## Table of elastic constant C33, transverse speed of sound and longitudinal speed of sound for crystals of three elements

Calculated values only: elastic constant C33, transverse speed of sound and longitudinal speed of sound of 7 crystals of three elements, obtained with LAMMPS at the bond-order level. The mean atomic mass is not a calculated result. It follows directly from the formula.

| crystal | structure | C33 (GPa) | transverse speed of sound (km/s) | longitudinal speed of sound (km/s) | mean atomic mass (u) |
|---|---|---|---|---|---|
| ZnCd4Te5 | R3m | 70 | 1.71 | 3.275 | 115.3 |
| Cd5Te4Se | R3m | 67 | 1.69 | 3.247 | 115.1 |
| ZnCdTe2 | P3m1 | 82 | 1.81 | 3.478 | 108.2 |
| Cd2TeSe | R3m | 72 | 1.74 | 3.393 | 107.8 |
| Cd2TeSe | P3m1 | 75 | 1.75 | 3.394 | 107.8 |
| Zn4CdTe5 | R3m | 88 | 1.81 | 3.590 | 101.2 |
| Cd6TeSe5 | R3 | 73 | 1.64 | 3.326 | 99.7 |

Broadly, where the longitudinal speed of sound is higher, the elastic constant C33 is higher too. Not every pair fits. Cd2TeSe (R3m) has 3.393 km/s for the longitudinal speed of sound and Cd6TeSe5 has 3.326 km/s, but the elastic constant C33 of Cd2TeSe (R3m) (72 GPa) is lower than that of Cd6TeSe5 (73 GPa). Between Cd5Te4Se (3.247 km/s) and Zn4CdTe5 (3.590 km/s) lies the whole spread of longitudinal speed of sound in this table.